## Bulk modulus, shear modulus and mean nearest-neighbour distance for a set of crystals of space group Cmc2_1

This table gives calculated bulk modulus, shear modulus and mean nearest-neighbour distance for 9 crystals of space group Cmc2_1. The method is PET-OMat-S+D3(BJ), and the calculations were done in UPET.

| crystal | bulk modulus (GPa) | shear modulus (GPa) | mean nearest-neighbour distance (Å) |
|---|---|---|---|
| Na2Se2S | 27 | 12.88 | 2.54 |
| GaIn2Sb3 | 44 | 21.75 | 2.72 |
| CdHg2S3 | 57 | 15.13 | 2.55 |
| Ge2N2O | 62 | 59.40 | 1.80 |
| GaIn2P3 | 70 | 37.42 | 2.42 |
| Si2N2O | 99 | 89.80 | 1.67 |
| ScIn2N3 | 130 | 47.99 | 2.12 |
| In3BN4 | 150 | 71.25 | 1.85 |
| In2BN3 | 180 | 92.39 | 1.78 |

The mean nearest-neighbour distance ranges from 1.67 Å for Si2N2O to 2.72 Å for GaIn2Sb3. The mean nearest-neighbour distance mostly runs against the shear modulus. A higher shear modulus usually comes with a smaller mean nearest-neighbour distance. GaIn2Sb3 and Na2Se2S go against this. Although GaIn2Sb3 has the higher shear modulus of the two (21.75 GPa and 12.88 GPa), its mean nearest-neighbour distance of 2.72 Å is larger than the 2.54 Å of Na2Se2S.